## Comparing films that contain zinc by mean nearest-neighbour distance and ionisation energy

The table below lists the mean nearest-neighbour distance and ionisation energy of 10 films that contain zinc, all calculated with PBE in GPAW 26.7.0.

| crystal | crystal structure | film | mean nearest-neighbour distance (Å) | ionisation energy (eV) |
|---|---|---|---|---|
| MgZn2O3(010) | Imm2 | 4.9 Å | 1.90 | 5.9 |
| ZnCdSe2(11-20) | P3m1 | 8.4 Å | 2.49 | 5.8 |
| Zn3TeSeS(11-20) | P3m1 | 4.1 Å | 2.37 | 5.7 |
| ZnHgSe2(11-20) | R3m | 6.3 Å | 2.49 | 5.6 |
| ZnSe2(110) | Pa-3 | 9.0 Å | 2.45 | 5.2 |
| ZnSiN2(11-20) | P3m1 | 7.7 Å | 1.78 | 5.2 |
| ZnTe(110) | zinc blende | 15.3 Å | 2.64 | 5.2 |
| ZnS(10-10) | P6_3mc | 4.4 Å | 2.20 | 5.0 |
| MgZnO2(110) | P4/mmm | 6.4 Å | 2.13 | 4.6 |
| SrZn2As2(11-20) | P-3m1 | 6.4 Å | 2.62 | 3.9 |

In this set of crystals, the mean nearest-neighbour distance does not tell us much about the ionisation energy. The two show no clear connection.